## Crystals that contain silicon: effective hole mass, effective electron mass and volume per atom

Below you will find 7 crystals that contain silicon with their effective hole mass, effective electron mass and volume per atom, all of them computed with LDA in GPAW.

```
crystal            hole mass (mₑ)  electron mass (mₑ)  volume per atom (Å³)
SiSe2 (P6_222)              0.777                 0.2                30.430
CrSi2 (P6_422)              1.013                 0.8                11.403
Ge2SiN4 (P2_1/m)            1.407                 0.4                11.595
ScTaSi2O8 (I-4m2)           2.378                 1.6                10.131
SiGeO4 (P2_1)               2.428                 0.5                13.605
Si2N2O (Cmc2_1)             2.459                 0.5                11.841
Hf2TiSiO8 (I-4m2)           5.853                 1.6                11.149
```

There is a general tendency for the effective electron mass to fall as the volume per atom rises, though not in every case. SiGeO4 and Ge2SiN4 go against this. The volume per atom of SiGeO4 is larger (13.605 Å³ against 11.595 Å³), but its effective electron mass is larger than that of Ge2SiN4 (0.5 mₑ against 0.4 mₑ). SiSe2 has the largest volume per atom in the table, 30.430 Å³, and ScTaSi2O8 the smallest, 10.131 Å³.